The table lists the lattice parameter a and formation energy of 10 crystals of space group P3m1, calculated with PBE+D3(BJ) in GPAW. The column of mean atomic mass is taken from the formula of each crystal.

| crystal | a (Å) | formation energy (eV/atom) | mean atomic mass (u) |
|---|---|---|---|
| Re2Mo2SeS7 | 3.1372 | −0.67 | 72.3 |
| Al8Te2Se3S3 | 3.7488 | −0.61 | 50.3 |
| Nb2Te3Se | 3.5775 | −0.55 | 107.9 |
| Ga8Te3Se3S2 | 3.8575 | −0.47 | 77.6 |
| ReMoSn2S8 | 3.3895 | −0.41 | 64.7 |
| Pt5Te4Se5S | 3.8755 | −0.37 | 127.5 |
| GaCuSb2Se5 | 3.8938 | −0.27 | 85.7 |
| BiAsTe | 4.1914 | −0.04 | 137.2 |
| VAsH | 2.8040 | 0.02 | 42.3 |
| BSbP2 | 3.4050 | 0.22 | 48.6 |

The largest lattice parameter a is found for BiAsTe and the smallest for VAsH, with 4.1914 Å and 2.8040 Å. The mean atomic mass and the lattice parameter a mostly rise together across the table. Re2Mo2SeS7 has a higher mean atomic mass than Al8Te2Se3S3 (72.3 u against 50.3 u). Its lattice parameter a, at 3.1372 Å, is nevertheless smaller than the 3.7488 Å of Al8Te2Se3S3. For the 5 crystals that contain tellurium, the mean lattice parameter a comes to 3.8501 Å. For the others it comes to 3.3259 Å.